## Calculated elastic constant C11, elastic constant C33 and volume per atom of crystals of three elements

This table contains 11 crystals of three elements. Their elastic constant C11, elastic constant C33 and volume per atom were computed with PET-MAD-S 1.6 in UPET.

```
crystal   structure  C11 (GPa)  C33 (GPa)  volume per atom (Å³)
Sr2CdPt         R3m       63.6       41.6                 36.39
LiAlS2         P3m1       91.9       62.7                 19.79
Li3AgSe2       R-3m       66.3       78.3                 17.66
GaAgSn          R3m       53.5       85.9                 21.00
Y3Ge2F        P-4m2       95.9       96.5                 23.84
SrRuN2       P4/nmm      114.7      203.8                 14.50
ZnCd2N2      I4/mmm      198.5      222.0                 14.40
InPt6P       P4/mmm      214.2      251.7                 15.42
TiNb2Si2     P4/mbm      305.9      288.6                 15.60
AlIn4N5         R3m      243.1      298.4                 14.52
ZrHfN2         P4mm      385.1      484.3                 11.90
```

Values of elastic constant C11 extend from 53.5 GPa, calculated for GaAgSn, up to 385.1 GPa, calculated for ZrHfN2. In most cases, the elastic constant C33 is higher where the elastic constant C11 is higher.

One departure is seen for LiAlS2, whose elastic constant C11 of 91.9 GPa is higher than the 53.5 GPa of GaAgSn, while its elastic constant C33 of 62.7 GPa is lower than the 85.9 GPa of GaAgSn. For the 4 crystals that contain nitrogen, the mean elastic constant C11 amounts to 235.3 GPa. For all others it is 127.3 GPa.